**Crystals that contain zinc compared by mean nearest-neighbour distance, density and minimum direct gap**

The table lists the mean nearest-neighbour distance, density and minimum direct gap of 7 crystals that contain zinc, calculated with PBE+D3(BJ) in SIESTA 5.4.2. Mean atomic masses are taken from the formulas, not from the calculations.

\begin{tabular}{lrrrrr}
\hline
crystal & structure & mean nearest-neighbour distance (Å) & mean atomic mass (u) & density (g/cm³) & minimum direct gap (eV) \\
\hline
CaZnSi2O6 & C2/c & 1.7475 & 25.76 & 3.844 & 4.432 \\
Mg2ZnO3 & P-3m1 & 2.1134 & 27.00 & 4.685 & 3.233 \\
MgZnS10 & C2/m & 2.1698 & 34.19 & 2.580 & 0.816 \\
MgZn7O8 & Cm & 1.9818 & 38.12 & 5.254 & 1.213 \\
MgZn2SnO4 & C2/m & 2.1415 & 42.22 & 5.932 & 1.617 \\
ZnHgSeS & P3m1 & 2.4408 & 94.25 & 6.290 & 0.428 \\
MgZn2CdTe4 & Pmm2 & 2.7075 & 97.23 & 5.121 & 1.343 \\
\hline
\end{tabular}

Most crystals with a higher mean atomic mass also have a larger mean nearest-neighbour distance, with some exceptions. The trend does not always hold. MgZn7O8 has a higher mean atomic mass than Mg2ZnO3 (38.12 u against 27.00 u), yet its mean nearest-neighbour distance is smaller: 1.9818 Å compared with 2.1134 Å. Calculations of this kind do not show whether all of these crystals can be made. Some exist only on paper.